### The ionisation energy and electron affinity of single layers

The table below lists the ionisation energy and electron affinity of 16 single layers, all calculated with SCAN in VASP 6.6.1. Structural relaxation was carried out earlier with PBEsol and not repeated for these calculations.

```
crystal,ionisation energy (eV),electron affinity (eV)
GeSnC2,4.844,3.0
WMoTe4,4.869,3.6
W2MoSe6,5.338,3.6
WMoSe4,5.376,3.7
AlBP2,5.461,3.5
AlB3P2N2,5.489,3.6
Sc2GeTe4,5.493,4.5
AlP,5.563,2.8
GaIn5Te5Se,5.664,4.2
NiI2,5.676,4.4
Bi3SbSe6,5.917,5.0
WMoS4,6.017,4.1
HfSnSe2S2,6.321,6.2
HfSnSeS3,6.426,6.3
NiBr2,6.530,4.6
NiCl2,7.162,4.7
```

There is a tendency, rather than a strict rule, for a higher ionisation energy to accompany a larger electron affinity. The trend does not hold for AlP and WMoTe4. Although the ionisation energy of AlP is higher (5.563 eV against 4.869 eV), its electron affinity of 2.8 eV is smaller than the 3.6 eV of WMoTe4. A further exception is WMoS4, which has a higher ionisation energy than Sc2GeTe4 (6.017 eV compared with 5.493 eV) but a smaller electron affinity (4.1 eV compared with 4.5 eV). The 3 crystals that contain sulfur have a mean electron affinity of 5.5 eV, the others a mean of 3.9 eV. The largest electron affinity in the table belongs to HfSnSeS3, at 6.3 eV, and the smallest to AlP, at 2.8 eV. The crystals Sc2GeTe4 and AlP have nearly the same ionisation energy (5.493 eV and 5.563 eV) but clearly different electron affinities (4.5 eV and 2.8 eV).